## The change in volume per atom, substitution energy and distance to the site's neighbours of germanium-doped crystals that contain phosphorus

The table lists 9 germanium-doped crystals that contain phosphorus with their change in volume per atom, substitution energy and distance to the site's neighbours. All values were calculated with MACE-MPA-0 in MACE 0.3.16.

```
crystal  crystal structure                                                              defect  change in volume (%)  substitution energy (eV)  mean distance to neighbours (Å)
In3SbP2               P3m1  Ge-doped, +2% biaxial strain in the (0001) plane, cell of 24 atoms                −1.062                     0.266                           2.6255
Al2SbP                 R3m                                          Ge-doped, cell of 28 atoms                −1.444                     0.345                           2.4585
Ga3InP4               Amm2                                          Ge-doped, cell of 32 atoms                 0.669                     0.694                           2.4606
In5As4P                R3m                                          Ge-doped, cell of 30 atoms                 0.093                     0.797                           2.6341
Fe4AsP                P4mm                                          Ge-doped, cell of 24 atoms                −0.265                     0.185                           2.4429
ZnSiAsP                 Cc                                          Ge-doped, cell of 32 atoms                 0.582                     0.276                           2.4026
Ca3PCl3              Pm-3m                                          Ge-doped, cell of 28 atoms                 1.634                     2.204                           2.9109
SnP              rock salt                                          Ge-doped, cell of 32 atoms                 0.825                     0.406                           2.8282
Al5As4P                R3m                                          Ge-doped, cell of 40 atoms                 1.209                     1.668                           2.4790
```

At the top of the range in change in volume per atom is Ge-doped Ca3PCl3, with 1.634 %. At the bottom is Ge-doped Al2SbP, with −1.444 %. The change in volume per atom and the substitution energy tend to rise together. A larger change in volume per atom usually comes with a higher substitution energy. Ge-doped Fe4AsP and Ge-doped Al2SbP break the tendency. With −0.265 %, Ge-doped Fe4AsP has a larger change in volume per atom than Ge-doped Al2SbP, which has −1.444 %. Yet the substitution energy of Ge-doped Fe4AsP, 0.185 eV, is lower than that of Ge-doped Al2SbP, 0.345 eV. The defects are neutral. Their energies are for atoms exchanged with the pure elements.